The table below lists the band gaps of 13 crystals of two elements, calculated with HSE06 in Quantum ESPRESSO. The crystal structures were relaxed with PBEsol before these calculations. The mean atomic mass is not a result of the calculations but follows directly from the formula.

| crystal | structure | band gap (eV) | mean atomic mass (u) |
|---|---|---|---|
| KF | rock salt | 8.27 | 29.05 |
| LaBr3 | P6_3/m | 4.57 | 94.66 |
| KH | rock salt | 4.48 | 20.05 |
| BP | wurtzite | 1.75 | 20.89 |
| NaH | rock salt | 4.87 | 12.00 |
| BaH2 | Pnma | 3.71 | 46.45 |
| BeO | wurtzite | 9.51 | 12.51 |
| BaO | zinc blende | 3.55 | 76.66 |
| Al4C3 | R-3m | 2.16 | 20.57 |
| CaC2 | I4/mmm | 2.44 | 21.37 |
| TiO2 | P2_1/c | 3.72 | 26.62 |
| La2O3 | P-3m1 | 5.26 | 65.16 |
| AgCl | rock salt | 2.25 | 71.66 |

In this set of crystals, the band gap does not follow the mean atomic mass in any clear way. Among these crystals, the largest band gap belongs to BeO, at 9.51 eV, and the smallest to BP, at 1.75 eV.